Set: 9 crystals of two elements. Quantities: mean nearest-neighbour distance, Young's modulus, Fermi velocity and elastic constant C11. Source: PBEsol calculations in Quantum ESPRESSO.

| crystal | structure | mean nearest-neighbour distance (Å) | Young's modulus (GPa) | mean Fermi velocity (×10⁵ m/s) | C11 (GPa) |
|---|---|---|---|---|---|
| Ge3C | P3m1 | 2.138 | 121.77 | 4.81 | 137.78 |
| TaNi2 | I4/mmm | 2.568 | 219.13 | 4.21 | 294.17 |
| ScZn | CsCl type | 2.853 | 121.75 | 3.35 | 119.03 |
| Zn3Au | Cu3Au type | 2.737 | 74.77 | 13.35 | 155.11 |
| CaCd | CsCl type | 3.264 | 53.45 | 7.10 | 51.08 |
| LiGa3 | Cu3Au type | 2.817 | 62.62 | 12.48 | 95.22 |
| VZn3 | Cu3Au type | 2.656 | 193.64 | 3.79 | 205.74 |
| CoBi | NiAs type | 2.638 | 153.48 | 3.95 | 182.80 |
| MnTe | rock salt | 2.809 | 82.08 | 5.46 | 133.36 |

In most cases, where the elastic constant C11 is higher, the Young's modulus is higher. Compare Zn3Au and ScZn. Zn3Au has the higher elastic constant C11, 155.11 GPa against 119.03 GPa. Its Young's modulus, 74.77 GPa, is still lower than the 121.75 GPa of ScZn.